**Results for crystals of space group R3m (effective hole mass and formation energy)**

For this table I ran VASP with PBEsol on 19 crystals of space group R3m and took their effective hole mass and formation energy from the output.

| crystal | hole mass (mₑ) | formation energy (eV/atom) |
|---|---|---|
| ZnAlSbTe | 0.2 | -0.25 |
| B12SbP | 0.7 | -0.11 |
| MgCd3Se2S2 | 0.3 | -0.76 |
| Cs4NaLiGa2Cl12 | 1.8 | -1.70 |
| ZnPbTeSe | 0.5 | -0.32 |
| MgZn3O4 | 0.6 | -1.78 |
| In4CdP4S | 0.1 | -0.28 |
| Al6GaP7 | 0.3 | -0.55 |
| AlB4N5 | 1.0 | -1.16 |
| YAl2InN4 | 0.7 | -0.92 |
| NbCu3SeS3 | 0.7 | -0.60 |
| NaBrO3 | 0.9 | -0.66 |
| GaIn4P5 | 0.1 | -0.22 |
| Li2Sc2Te3Se | 1.1 | -0.99 |
| Ga5B2N7 | 0.5 | -0.54 |
| SrCaPt3O8 | 2.6 | -1.45 |
| Ca2ZrSnO6 | 1.4 | -2.77 |
| AlGa3As3P | 0.1 | -0.36 |
| Na2TeBr3Cl3 | 1.5 | -1.04 |

Of all the crystals here, B12SbP has the highest formation energy, -0.11 eV/atom, and Ca2ZrSnO6 the lowest formation energy, -2.77 eV/atom. I see a general trend: a higher formation energy usually comes with a smaller effective hole mass.

Compare B12SbP with MgCd3Se2S2. The formation energy of B12SbP is -0.11 eV/atom, that of MgCd3Se2S2 -0.76 eV/atom, but the effective hole mass of B12SbP, 0.7 mₑ, is larger than that of MgCd3Se2S2, 0.3 mₑ. For the 4 crystals that contain oxygen I get a mean formation energy of -1.67 eV/atom, against -0.65 eV/atom for all the others.